**Band gaps of crystals of two elements**

Below are the band gaps of 7 crystals of two elements. They come from PBE+SOC calculations in SIESTA 5.4.2. The structures come from an earlier relaxation with PBEsol. The column for mean atomic mass is derived from the formula rather than calculated.

| crystal | structure | mean atomic mass (u) | band gap (eV) |
|---|---|---|---|
| SiSn | rock salt | 73.4 | 0.0 |
| Ge2Pb | P3m1 | 117.5 | 0.0 |
| Si7Sn | Cm | 39.4 | 0.2 |
| SiGe2 | P3m1 | 57.8 | 0.4 |
| Si2Ge | Imma | 42.9 | 0.5 |
| SnC | wurtzite | 65.4 | 1.2 |
| TlF | rock salt | 111.7 | 1.8 |

The mean band gap is 0.3 eV among the 4 crystals that contain silicon and 1.0 eV among the remaining ones. The band gap does not follow the mean atomic mass in any clear way here.